Crystals of space group P2/m that contain tin: longitudinal speed of sound and minimum optical phonon frequency

For this table I ran MACE with MACE-MPA-0 on 8 crystals of space group P2/m that contain tin and took their longitudinal speed of sound and minimum optical phonon frequency from the output.

| crystal | longitudinal speed of sound (km/s) | min. optical phonon at Γ (cm⁻¹) |
|---|---|---|
| CoAgAu2Sn4 | 3.283 | 21 |
| Sn4Te2SeS | 3.446 | -50 |
| Sn4Pb2Se3S3 | 3.549 | -82 |
| CoCu2AuSn4 | 3.629 | 46 |
| Ge2Sn4Se3S3 | 4.031 | -101 |
| CoNi3Sn4 | 4.437 | 65 |
| Mg4HfSnO8 | 6.829 | 81 |
| Mg4SiSnO8 | 7.866 | 119 |

- The minimum optical phonon frequency ranges from -101 cm⁻¹ for Ge2Sn4Se3S3 up to 119 cm⁻¹ for Mg4SiSnO8.
- There is a loose tendency for crystals with a higher longitudinal speed of sound to have a higher minimum optical phonon frequency too.
- Compare Ge2Sn4Se3S3 with CoAgAu2Sn4. The longitudinal speed of sound of Ge2Sn4Se3S3 is 4.031 km/s, that of CoAgAu2Sn4 3.283 km/s, but the minimum optical phonon frequency of Ge2Sn4Se3S3, -101 cm⁻¹, is lower than that of CoAgAu2Sn4, 21 cm⁻¹.
- If I take only the 3 crystals that contain sulfur, the minimum optical phonon frequency averages -78 cm⁻¹. The others average 66 cm⁻¹.

A quick word on the phonon frequencies in the table: where a value is negative, it stands for an imaginary frequency, and that tells us the structure isn't stable as it stands.